This table holds calculated values for 10 point defects in crystals that contain silicon. It gives their distance to the site's neighbours and change in volume per atom. PET-OMAD-S in UPET 0.3.1 was used.

| crystal | crystal structure | defect | mean distance to neighbours (Å) | change in volume (%) |
|---|---|---|---|---|
| Si2GeC | Cm | As-doped, cell of 32 atoms | 2.35 | 0.379 |
| ZnAu2SiO4 | P-3m1 | P-doped, cell of 32 atoms | 2.22 | −14.575 |
| Si | P6_3/mmc | Sb-doped, −1.5% biaxial strain in the (0001) plane, cell of 36 atoms | 2.54 | 0.707 |
| Si3C | P-4m2 | 8.33% P, +1.2% biaxial strain in the (001) plane | 2.28 | −1.451 |
| SrZnPdSi2 | I-4m2 | Cu-doped, cell of 25 atoms | 2.42 | −0.675 |
| TaSiAs | P4/nmm | 12.5% Zr | 2.72 | 1.221 |
| ZrTiSi2 | Pmn2_1 | 12.5% Ge | 2.66 | 0.795 |
| Ba3Al2Si2 | Immm | 10% Ge | 2.56 | 0.227 |
| Si3Ge5 | P-43m | 16.7% Ga | 2.40 | 0.865 |
| Co2NiSi6 | P-3m1 | 16.7% In | 2.57 | 9.410 |

The distance to the site's neighbours is largest for TaSiAs with 12.5% Zr (2.72 Å) and smallest for P-doped ZnAu2SiO4 (2.22 Å). Crystals with a larger change in volume per atom mostly have a larger distance to the site's neighbours. One exception is Si3Ge5 with 16.7% Ga. It has a larger change in volume per atom than Ba3Al2Si2 with 10% Ge (0.865 % against 0.227 %), but a smaller distance to the site's neighbours (2.40 Å against 2.56 Å).